### Calculated maximum atomic spin moment and maximum gap near the Fermi level of point defects in crystals that contain chlorine

Using VASP 6.6.1 with PBE, we computed the maximum atomic spin moment and maximum gap near the Fermi level of 9 point defects in crystals that contain chlorine, and the table reports the results.

```
crystal     crystal structure                                      defect  max. spin moment of an atom (μB)  max. gap near the Fermi level (eV)
LiYNCl                    R3m            H interstitial, cell of 29 atoms                               0.2                                 3.0
Li5CuCl6                 P3m1  Li vacancy (site 3 of 5), cell of 35 atoms                               0.2                                 2.6
PbICl                    Pnma                  Se-doped, cell of 24 atoms                               0.3                                 2.3
BaCl2                fluorite           Cl interstitial, cell of 25 atoms                               0.4                                 5.2
Na3ICl2                 P-3m1                   S-doped, cell of 24 atoms                               0.4                                 2.7
Na3Ag2Cl5                R-3m                   O-doped, cell of 30 atoms                               0.6                                 2.3
Cs2AgBiCl6              Fm-3m                  Ti-doped, cell of 40 atoms                               0.9                                 1.6
FePCl                  Pmn2_1           Fe interstitial, cell of 25 atoms                               1.4                                 0.3
MgMnZn2Cl8                  –           Al-doped, sheet, cell of 36 atoms                               4.3                                 1.9
```

- Among these crystals, the Cl interstitial in BaCl2 has the largest maximum gap near the Fermi level, 5.2 eV, and the Fe interstitial in FePCl the smallest, 0.3 eV.
- As a rule, though not without exceptions, the crystals with the larger maximum atomic spin moments show the smaller maximum gaps near the Fermi level.
- Compared with the Li vacancy in Li5CuCl6, the Cl interstitial in BaCl2 has a larger maximum atomic spin moment (0.4 μB versus 0.2 μB) but a maximum gap near the Fermi level that is larger (5.2 eV versus 2.6 eV), contrary to the general tendency.